For 10 films that contain germanium, the table lists electron affinity and ionisation energy. These are calculated values, obtained with LDA in SIESTA. The crystal structures themselves come from an earlier relaxation with PBEsol.

```
crystal          crystal structure                   film  electron affinity (eV)  ionisation energy (eV)
Si5Ge(100)                   I-4m2        5.8 Å, H-capped                   3.459                   4.867
SiGe3(10-10)                P6_3mc        6.9 Å, H-capped                   3.520                   4.618
Ge2TeS(010)                     Cm                  6.0 Å                   4.359                   4.972
SiGe5C6(10-10)                P31m                 14.3 Å                   4.367                   4.692
Ge3TeSeS(11-20)               P3m1                  6.0 Å                   4.367                   4.887
ZnGeP2(110)                  I-42d                  7.7 Å                   4.756                   5.333
ZnGeAsP(11-20)                 R3m                  7.8 Å                   4.788                   5.161
Ge15P2N18(0001)                  –  8 Å, P at the surface                   4.976                   5.842
Si2GeN4(010)                P2_1/m                  4.4 Å                   5.471                   6.109
Al2Ga2GeO8(001)               C2/m                 15.2 Å                   5.688                   7.018
```

The table suggests that the ionisation energy tends to be higher in crystals whose electron affinity is larger, at least as a rule. There are exceptions, such as SiGe5C6(10-10) compared with Ge2TeS(010). The electron affinity is larger for SiGe5C6(10-10), at 4.367 eV rather than 4.359 eV, and yet the ionisation energy is lower, at 4.692 eV rather than 4.972 eV. Al2Ga2GeO8(001) has the highest ionisation energy in the table, at 7.018 eV, and SiGe3(10-10) the lowest, at 4.618 eV.